We calculate the bulk modulus, Young's modulus and mean nearest-neighbour distance of 14 crystals of 5 elements with PET-OMat-S, using UPET, and collect the results in the table below.

| crystal | structure | bulk modulus (GPa) | Young's modulus (GPa) | mean nearest-neighbour distance (Å) |
|---|---|---|---|---|
| Co4CuIrWMo | Pm | 242.36 | 291.77 | 2.5297 |
| Al4In2BiAs4P | P3m1 | 55.84 | 69.55 | 2.5225 |
| In12BiSb2As3P6 | P1 | 46.17 | 61.72 | 2.6339 |
| Mg2Hg2Ge3PbAs8 | C2 | 47.43 | 57.21 | 2.5396 |
| Al4In4Bi4As3P | Imm2 | 43.77 | 52.57 | 2.6174 |
| ZrHfAlAsTe2 | P-4m2 | 83.91 | 131.53 | 2.8677 |
| ZrHf3Nb2C3N3 | Pm | 247.21 | 375.16 | 2.2383 |
| NbCrW2AsP | P4mm | 187.21 | 279.69 | 2.5727 |
| Zn6Cd2TeSeS6 | Pm | 57.18 | 64.67 | 2.4146 |
| BaSrTaAlO6 | F-43m | 164.10 | 244.38 | 2.1410 |
| ScAlGa3InN6 | R3 | 149.61 | 195.82 | 1.9669 |
| Ta4NbWCN5 | Pm | 307.38 | 433.25 | 2.0792 |
| NaSc3HgSb3As | R3m | 37.35 | 29.38 | 2.7782 |
| MnCrFe8Si2B4 | I4/m | 192.29 | 290.49 | 2.1123 |

The bulk modulus ranges from 37.35 GPa for NaSc3HgSb3As up to 307.38 GPa for Ta4NbWCN5. Sort the table by Young's modulus, and the bulk modulus mostly increases along with it. Al4In2BiAs4P does not fit this tendency: its Young's modulus is higher than that of Zn6Cd2TeSeS6 (69.55 GPa against 64.67 GPa), yet its bulk modulus is lower, 55.84 GPa against 57.18 GPa.